## Minimum optical phonon frequency and elastic constant C44 of crystals that contain lead

I calculated the minimum optical phonon frequency and elastic constant C44 of 13 crystals that contain lead with CHGNet 0.3.0, using the chgnet package, and the table lists the results.

| crystal | structure | min. optical phonon at Γ (cm⁻¹) | C44 (GPa) |
|---|---|---|---|
| Sr2MnPbO6 | P-3m1 | -94 | 1.9 |
| Mg3WPb3Sb2O14 | P321 | 39 | 9.2 |
| Ti3WPb3O12 | R3 | 40 | 10.9 |
| WSi3Pb3O12 | R3 | 34 | 17.6 |
| TiRu2PbO6 | R3 | 71 | 20.9 |
| PbZrO3 | cubic perovskite | -128 | 28.5 |
| ZrFe2PbO6 | R3 | 68 | 28.6 |
| WSn3Pb3O12 | R3 | 39 | 40.6 |
| HfPbO3 | cubic perovskite | -138 | 45.4 |
| SnPbO3 | cubic perovskite | -175 | 47.7 |
| NbPbNO2 | P4/mmm | -398 | 48.2 |
| PbSbNO2 | P4/mmm | -272 | 52.0 |
| VPbNO2 | P4/mmm | -392 | 72.1 |

The minimum optical phonon frequency ranges from -398 cm⁻¹ for NbPbNO2 to 71 cm⁻¹ for TiRu2PbO6. Where one crystal has a higher minimum optical phonon frequency than another, its elastic constant C44 is usually lower. ZrFe2PbO6 has a higher minimum optical phonon frequency than Sr2MnPbO6 (68 cm⁻¹ against -94 cm⁻¹), yet its elastic constant C44 is higher: 28.6 GPa against 1.9 GPa. The 3 crystals that contain nitrogen have a mean minimum optical phonon frequency of -354 cm⁻¹. The others average -24 cm⁻¹.

A negative entry in the phonon table is not a true negative frequency but an imaginary one, and it tells me that the structure cannot be stable in this form.